Table of band gap, volume per atom and effective electron mass for crystals that contain bismuth

The following 16 crystals that contain bismuth were calculated with PBE+D3(BJ) in GPAW 26.7.0, and the table gives their band gap, volume per atom and effective electron mass.

```
crystal,structure,band gap (eV),volume per atom (Å³),electron mass (mₑ)
Bi4BrCl3O4,Amm2,2.452,19.24,0.386
AuBiF4,Cmmm,0.564,19.43,0.659
BiS2,C2/m,0.987,23.18,0.357
AgBiSCl2,Cmcm,1.114,23.66,0.365
Bi2S3,R-3m,0.539,25.40,0.196
AgBiCl4,C2/m,1.644,27.50,0.763
Bi4TeSe2S3,Cm,0.429,27.63,0.184
Bi4TeSe2S3,P2/m,0.423,27.74,0.161
AuBiCl4,Cmmm,0.889,28.74,0.448
BiSbTeSe2,P2/m,0.312,28.87,0.115
CuBiSbCl,P3m1,0.496,29.42,0.296
Bi3SbTe3SeS2,Cm,0.512,29.63,0.152
Bi2Te2S,R3m,0.581,30.44,0.138
BaLiBi,P-62m,0.504,32.52,0.220
PbBi4Te7,P-3m1,0.318,33.42,0.108
BiI3,R-3,2.348,42.22,0.497
```

In general, the band gap is larger where the effective electron mass is larger. The relation is a tendency, not a rule. CuBiSbCl and Bi2Te2S do not follow this tendency. CuBiSbCl has the larger effective electron mass (0.296 mₑ against 0.138 mₑ), but its band gap (0.496 eV) is smaller than that of Bi2Te2S (0.581 eV).